The table below lists the Debye temperature, elastic constant C44 and shear modulus of 10 crystals of three elements, all calculated with MACE-MPA-0 in MACE 0.3.16.

```
crystal           elastic Debye temperature (K)  C44 (GPa)  shear modulus (GPa)
HfWN2 (P-6m2)                            376.87       81.6                   94
AlCo2Ni (P-6m2)                          486.44       73.9                   80
CaLiZn2 (F-43m)                          173.96        5.1                    7
HfNb3O8 (R-3m)                           480.79      122.2                   75
Be3PbO4 (P-62c)                          493.36       42.8                   62
TiMoC (P3m1)                             489.72       40.0                   80
LuZrHf2 (P-6m2)                          224.08       40.9                   41
Al4CoPt (P4/mmm)                         412.22       49.2                   61
AlIn3N4 (R-3m)                           528.23       99.6                   99
Mn6CoMo (P-6m2)                          339.60       34.2                   46
```

On the whole, the Debye temperature goes up with the shear modulus: where the shear modulus is higher, the Debye temperature is mostly higher too. An example that does not fit is HfWN2, whose shear modulus of 94 GPa is higher than the 62 GPa of Be3PbO4, while its Debye temperature, at 376.87 K, is lower than the 493.36 K of Be3PbO4. AlIn3N4 has the highest shear modulus in the table, at 99 GPa. The lowest shear modulus belongs to CaLiZn2, at 7 GPa.